Here you find calculated mean nearest-neighbour distance and surface energy for 7 films with (0001) faces that contain cobalt. The method is MEAM, and the program is LAMMPS.

```json
[
  {"crystal": "Fe4Co(0001)", "crystal structure": "R-3m", "film": "8.2 Å", "mean nearest-neighbour distance (Å)": 2.3867, "surface energy (J/m²)": 2.722},
  {"crystal": "CoNi2(0001)", "crystal structure": "CdI2 type", "film": "12.0 Å", "mean nearest-neighbour distance (Å)": 2.4631, "surface energy (J/m²)": 1.579},
  {"crystal": "Fe4CoNi2(0001)", "crystal structure": "R-3m", "film": "5.7 Å", "mean nearest-neighbour distance (Å)": 2.3811, "surface energy (J/m²)": 2.291},
  {"crystal": "CoCu2(0001)", "crystal structure": "P-3m1", "film": "12.7 Å", "mean nearest-neighbour distance (Å)": 2.5226, "surface energy (J/m²)": 1.238},
  {"crystal": "CoNi3(0001)", "crystal structure": "P6_3/mmc", "film": "8.0 Å", "mean nearest-neighbour distance (Å)": 2.4581, "surface energy (J/m²)": 1.610},
  {"crystal": "Co(0001)", "crystal structure": "hcp", "film": "18.1 Å", "mean nearest-neighbour distance (Å)": 2.4770, "surface energy (J/m²)": 2.099},
  {"crystal": "FeCo2(0001)", "crystal structure": "CdI2 type", "film": "6.2 Å", "mean nearest-neighbour distance (Å)": 2.5075, "surface energy (J/m²)": 1.960}
]
```

CoCu2(0001) has the largest mean nearest-neighbour distance in the table, with 2.5226 Å. Fe4CoNi2(0001) has the smallest mean nearest-neighbour distance, with 2.3811 Å. Crystals with a larger mean nearest-neighbour distance tend to have a lower surface energy. Not all crystals follow it. Co(0001) has a larger mean nearest-neighbour distance than CoNi3(0001), 2.4770 Å versus 2.4581 Å. Its surface energy, however, is higher: 2.099 J/m² versus 1.610 J/m². There is a further exception. FeCo2(0001) has a larger mean nearest-neighbour distance than CoNi2(0001), 2.5075 Å against 2.4631 Å. Its surface energy, however, is higher. The values are 1.960 J/m² for FeCo2(0001) and 1.579 J/m² for CoNi2(0001).